Computed lattice thermal conductivity at 300 K and estimated Vickers hardness of crystals that contain gallium

The table covers 8 crystals that contain gallium. Their lattice thermal conductivity at 300 K and estimated Vickers hardness were not measured but calculated, using r2SCAN as implemented in VASP. Mean atomic masses were taken from the formulas, not from the calculations.

\begin{tabular}{lrrr}
\hline
crystal & lattice thermal conductivity at 300 K (W/(m K)) & mean atomic mass (u) & estimated Vickers hardness (GPa) \\
\hline
GaAlP2 (R3m) & 54.7 & 39.66 & 8.34 \\
GaAlAs2 (P-4m2) & 44.2 & 61.64 & 6.94 \\
Al2GaSbAs2 (P3m1) & 29.4 & 65.88 & 5.98 \\
GaIn2As2P (I-4m2) & 25.2 & 80.03 & 5.41 \\
GaAlSb2 (R3m) & 41.4 & 85.06 & 4.93 \\
AlGaIn2Sb4 (P-4m2) & 14.8 & 101.67 & 4.14 \\
GaAlN2 (P3m1) & 186.4 & 31.18 & 18.35 \\
Ga4SbAs3 (P-43m) & 27.2 & 78.18 & 6.53 \\
\hline
\end{tabular}

A higher estimated Vickers hardness tended to go with a lower mean atomic mass in this table. Not every pair followed it. Ga4SbAs3 had a higher estimated Vickers hardness than Al2GaSbAs2 (6.53 GPa against 5.98 GPa), but a mean atomic mass of 78.18 u, which was higher than the 65.88 u of Al2GaSbAs2. Of all entries, GaAlN2 had the highest estimated Vickers hardness, at 18.35 GPa, and AlGaIn2Sb4 the lowest, at 4.14 GPa.